### Density, effective electron mass and minimum direct gap of crystals of space group I-4m2

For 12 crystals of space group I-4m2, the density, effective electron mass and minimum direct gap were calculated with PBEsol using VASP 6.6.1, and the results are given below.

| crystal | density (g/cm³) | electron mass (mₑ) | minimum direct gap (eV) |
|---|---|---|---|
| Y2H2C | 3.0 | 1.592 | 1.29 |
| Mg5Te3Se2 | 3.6 | 0.196 | 1.98 |
| Sc5Al2InN8 | 3.9 | 0.353 | 2.33 |
| Ga2InB2P5 | 4.2 | 0.316 | 0.36 |
| Al2InAs3 | 4.4 | 0.070 | 0.99 |
| Mg3Cd2O5 | 4.6 | 0.242 | 0.89 |
| LaLuV2O8 | 5.5 | 1.171 | 2.93 |
| Cd5TeSe4 | 5.7 | 0.043 | 0.36 |
| Zn2CdTe2Se | 5.7 | 0.069 | 0.75 |
| Lu2AsPO8 | 6.8 | 0.562 | 4.19 |
| LaMg2TaN4 | 7.0 | 0.226 | 0.55 |
| Hf2SiSnO8 | 7.4 | 0.539 | 3.47 |

The effective electron mass showed no clear dependence on density across the table. Of the entries, 4 contain oxygen. Their mean density was 6.1 g/cm³, compared with 4.7 g/cm³ for the others.